Crystals that contain silver: formation energy and density

The following table presents calculated values of the formation energy and density for 15 crystals that contain silver. The calculations were performed in VASP with revTPSS. It should be borne in mind that these calculations cannot show whether every crystal considered here can be made. Some are known only as hypothetical structures.

```
crystal,structure,formation energy (eV/atom),density (g/cm³)
AgIrW2,Pmm2,0.24,18.41
InAg7,Fm-3m,-0.04,10.51
AgSn,P4mm,-0.03,8.93
AgSn,NiAs type,0.00,8.41
ScCdAg2,Heusler,-0.26,8.38
ScInAg2,Heusler,-0.35,8.34
SrCuAgGe2,I-4m2,-0.36,7.00
Ag3SbO4,P-43n,-0.47,6.95
ScAlAg2,Heusler,-0.34,6.88
Ag6SbAsO8,P23,-0.49,6.78
Ag3AsO4,P-43n,-0.52,6.64
MgScAg2,Heusler,-0.26,6.36
CaAgAs,P-62m,-0.81,5.86
Ca3Ag3As2P,P-62m,-0.79,5.59
AgHF2,R-3m,-1.11,4.30
```

The formation energy ranges from -1.11 eV/atom for AgHF2 to 0.24 eV/atom for AgIrW2. The density and the formation energy tend to increase together: crystals with a higher density mostly show a higher formation energy. Ag3SbO4 departs from this tendency: its density is higher than that of MgScAg2 (6.95 g/cm³ against 6.36 g/cm³), yet its formation energy is lower (-0.47 eV/atom against -0.26 eV/atom). Another case of this kind concerns InAg7 and AgSn (NiAs type). Of the two, InAg7 has the higher density, 10.51 g/cm³ as opposed to 8.41 g/cm³, whereas its formation energy is lower: -0.04 eV/atom against 0.00 eV/atom for AgSn (NiAs type).